Outward shift of the neighbours and maximum shift of a host atom in a set of arsenic vacancies

For 7 arsenic vacancies, the table gives the outward shift of the neighbours and maximum shift of a host atom. These values come from calculations with PBEsol, carried out in the unnamed plane-wave code.

```
crystal    crystal structure                                                                                        defect  mean outward shift of neighbours (Å)  max. shift of a host atom (Å)
ZrAs                P6_3/mmc                                                    As vacancy (site 2 of 2), cell of 31 atoms                                 0.074                            0.1
GaInAs2                 P3m1                                                    As vacancy (site 3 of 6), cell of 47 atoms                                -0.267                            1.1
Al2GaAs3                P3m1  As vacancy (next to 3 Al and 1 Ga), +1% biaxial strain in the (0001) plane, cell of 53 atoms                                -0.265                            0.7
Ga2In3As5               Imm2                                          As vacancy (next to 3 Ga and 1 In), cell of 29 atoms                                -0.166                            1.0
GaIn3As4                Amm2                                          As vacancy (next to 1 Ga and 3 In), cell of 31 atoms                                -0.174                            0.8
GaInAsP                 Pmm2                                                                  As vacancy, cell of 31 atoms                                -0.205                            0.5
BaZnAsF               P4/nmm                                                                  As vacancy, cell of 31 atoms                                -0.152                            0.2
```

As a rule, though not a strict one, the crystals with a larger maximum shift of a host atom are those with a smaller outward shift of the neighbours. One exception is the As vacancy in Ga2In3As5 compared with the As vacancy in Al2GaAs3. Although the maximum shift of a host atom of the As vacancy in Ga2In3As5 is larger, at 1.0 Å against 0.7 Å, its outward shift of the neighbours of -0.166 Å is larger than the -0.265 Å of the As vacancy in Al2GaAs3.

Averaged over the 4 crystals that contain indium, the maximum shift of a host atom comes to 0.9 Å. For the remaining crystals the mean is 0.3 Å. The maximum shift of a host atom spans from 0.1 Å for the As vacancy in ZrAs up to 1.1 Å for the As vacancy in GaInAs2.